Below are 10 crystals of the NiAs type with their Poisson's ratio, Young's modulus and lattice parameter a. All values were calculated in VASP 6.6.1 at the PBE level.

```
crystal  Poisson's ratio  Young's modulus (GPa)  a (Å)
PtPb                0.35                     79  4.379
NaBr                0.30                     23  4.145
PbS                 0.29                     67  4.144
NbCu                0.41                     78  4.037
PtSi                0.36                    148  3.739
TiAs                0.27                    162  3.663
PdSi                0.41                     79  3.631
NiSi                0.38                    123  3.510
TaAs                0.25                    254  3.383
InN                 0.40                     93  3.299
```

The largest lattice parameter a in the table is that of PtPb (4.379 Å), the smallest that of InN (3.299 Å). The Young's modulus broadly runs against the lattice parameter a: a larger lattice parameter a usually comes with a lower Young's modulus. Against the trend, TiAs has a Young's modulus of 162 GPa, higher than the 93 GPa of InN, even though its lattice parameter a of 3.663 Å is larger than the 3.299 Å of InN. The same happens with PtPb against PbS. PtPb shows the larger lattice parameter a, 4.379 Å to 4.144 Å, while its Young's modulus of 79 GPa is higher than the 67 GPa of PbS. Moving one element down its group gives NiSi 3.510 Å, PdSi 3.631 Å, PtSi 3.739 Å, a rise in the lattice parameter a at every step.